Below are density of states near the Fermi level and work function for 10 films with (111) faces. All numbers come from our own WC calculations in Quantum ESPRESSO 7.5. We take structures that were relaxed beforehand with PBEsol, not with the method of these calculations.

| crystal | crystal structure | film | DOS within 0.2 eV of the Fermi level (states/eV per atom) | work function (eV) |
|---|---|---|---|---|
| W(111) | bcc | 3.6 Å | 1.76 | 4.33 |
| FeAg(111) | – | 9 Å, Fe at the surface | 1.31 | 4.41 |
| Cd3Pd(111) | – | 7 Å, Cd at the surface | 0.45 | 4.41 |
| NiSi2(111) | fluorite | 18.7 Å | 0.31 | 4.56 |
| CuAg(111) | – | 9 Å, Cu at the surface | 0.30 | 4.62 |
| Ag(111) | – | 9 Å, Ag at the surface | 0.31 | 4.64 |
| Al3Rh(111) | Cu3Au type | 4.4 Å | 0.36 | 4.73 |
| Fe3Ni(111) | Cu3Au type | 8.0 Å | 1.15 | 5.04 |
| Pd(111) | fcc | 4.5 Å | 2.34 | 5.36 |
| Ni2Ag3Pt3(111) | – | 9 Å, Pt at the surface | 1.19 | 5.65 |

The work function spans from 4.33 eV for W(111) to 5.65 eV for Ni2Ag3Pt3(111). For this set, knowing the density of states near the Fermi level tells us little about the work function. For the 3 entries that contain nickel, the mean work function comes to 5.08 eV. The other entries give 4.64 eV.